## Crystals that contain molybdenum: Poisson's ratio, Young's modulus and maximum zone-centre phonon frequency without LO shift

The table lists Poisson's ratio, Young's modulus and maximum zone-centre phonon frequency without LO shift for 7 crystals that contain molybdenum, calculated with MACE-MPA-0 in MACE.

| crystal | Poisson's ratio | Young's modulus (GPa) | max. phonon at Γ, no LO shift (cm⁻¹) |
|---|---|---|---|
| MoTe2O9 (Cmmm) | 0.2189 | 222.1 | 819.9 |
| Ta3MoSi2 (Fmm2) | 0.3149 | 286.7 | 330.6 |
| V3Mo (Cmcm) | 0.4105 | 113.7 | 285.8 |
| Ta2Co7Mo4 (R3m) | 0.3219 | 234.9 | 280.5 |
| MnMo2Si (Heusler) | 0.4050 | 122.5 | 280.4 |
| TiNbMo2 (Imm2) | 0.3577 | 177.1 | 246.4 |
| NiCuPtMo9 (P4mm) | 0.3913 | 163.3 | 217.6 |

The Poisson's ratio ranges from 0.2189 for MoTe2O9 to 0.4105 for V3Mo. Where the Young's modulus is higher, the Poisson's ratio is mostly lower. The trend does not hold for Ta3MoSi2 and MoTe2O9. With 286.7 GPa against 222.1 GPa, the Young's modulus of Ta3MoSi2 is higher, while its Poisson's ratio, 0.3149 against 0.2189, is higher.